### Band gaps in a set of crystals of space group P3m1 that contain carbon

This table reports calculated band gaps for 8 crystals of space group P3m1 that contain carbon. The calculations were made with AM05 in VASP. The crystal structures were relaxed beforehand with a different method, PBE. I obtained the mean atomic mass from the formula, not from the calculations.

| crystal | band gap (eV) | mean atomic mass (u) |
|---|---|---|
| Si7GeC8 | 1.87 | 23 |
| ZrSi7C8 | 0.79 | 24 |
| TiSiC2 | 1.07 | 25 |
| Si7SnC8 | 0.80 | 26 |
| Si7PbC8 | 0.16 | 31 |
| NbSiC2 | 0.00 | 36 |
| TaSiC2 | 0.00 | 58 |
| ZrSiSnC | 0.00 | 63 |

As a tendency, the mean atomic mass and the band gap run in opposite directions: the crystals whose mean atomic mass is higher mostly have a band gap that is smaller. Compared with ZrSi7C8, TiSiC2 has a higher mean atomic mass, 25 u against 24 u. Its band gap, however, is larger: 1.07 eV for TiSiC2 and 0.79 eV for ZrSi7C8. The series Si7GeC8 1.87 eV, Si7SnC8 0.80 eV, Si7PbC8 0.16 eV differs in one element only, taken from successive rows of one group. Along it, the band gap falls each time.